## The calculated density of states near the Fermi level and Fermi velocity of a set of crystals of space group C2/m

Using RPBE in SIESTA, we calculated the density of states near the Fermi level and Fermi velocity of 6 crystals of space group C2/m, and the results are collected in the table below. The structures used here come from an earlier relaxation with PBEsol, a different method from the one used for the values. The mean atomic mass is given by the formula of each crystal, not by the calculations.

| crystal | DOS within 0.2 eV of the Fermi level (states/eV per atom) | mean Fermi velocity (×10⁵ m/s) | mean atomic mass (u) |
|---|---|---|---|
| Cu2AgPt | 0.352 | 7.4 | 108 |
| Au3Pt | 0.386 | 7.8 | 196 |
| MgCuS2 | 0.429 | 4.4 | 38 |
| NiCu2Pt | 0.605 | 4.6 | 95 |
| Cu2PtRh | 0.948 | 3.9 | 106 |
| CoIr | 1.266 | 3.6 | 126 |

On the whole, crystals with a higher Fermi velocity have a lower density of states near the Fermi level, though the rule is not strict. One pair that breaks the pattern is Au3Pt and Cu2AgPt. Although Au3Pt has a higher Fermi velocity (7.8 ×10⁵ m/s, compared with 7.4 ×10⁵ m/s for Cu2AgPt), its density of states near the Fermi level is higher (0.386 states/eV per atom, compared with 0.352 states/eV per atom). Au3Pt has the highest Fermi velocity in the table, 7.8 ×10⁵ m/s, and CoIr the lowest Fermi velocity, 3.6 ×10⁵ m/s.